Calculations with PBE in VASP give the volumes per atom for the 14 crystals of space group P6/mmm that contain rhodium in the table below. The mean atomic mass column is read off the formula of each crystal and was not calculated.

| crystal | volume per atom (Å³) | mean atomic mass (u) |
|---|---|---|
| Cs2RhC | 30.8 | 95.2 |
| Al5Rh | 28.8 | 39.6 |
| Al3Rh2 | 23.6 | 57.4 |
| KRh | 20.9 | 71.0 |
| Sm2RhB2 | 20.6 | 85.0 |
| Rh2I | 18.3 | 110.9 |
| NaAl2Rh3 | 17.1 | 64.3 |
| RhGe2 | 16.4 | 82.7 |
| NaRh2 | 16.0 | 76.3 |
| PrRh3H | 15.3 | 90.1 |
| Rh2Ru | 14.2 | 102.3 |
| CeRh3B2 | 13.4 | 78.4 |
| Rh2N | 12.9 | 73.3 |
| RhB3 | 8.8 | 33.8 |

If we sort the crystals by mean atomic mass, their volume per atom follows no clear pattern. Splitting the table in two, we find a mean volume per atom of 23.2 Å³ for the 3 crystals that contain aluminium and of 17.1 Å³ for the rest. The volume per atom is largest for Cs2RhC, at 30.8 Å³, and smallest for RhB3, at 8.8 Å³.

With PBE, calculated volumes tend to be a little larger than measured ones, which makes the densities a little too low.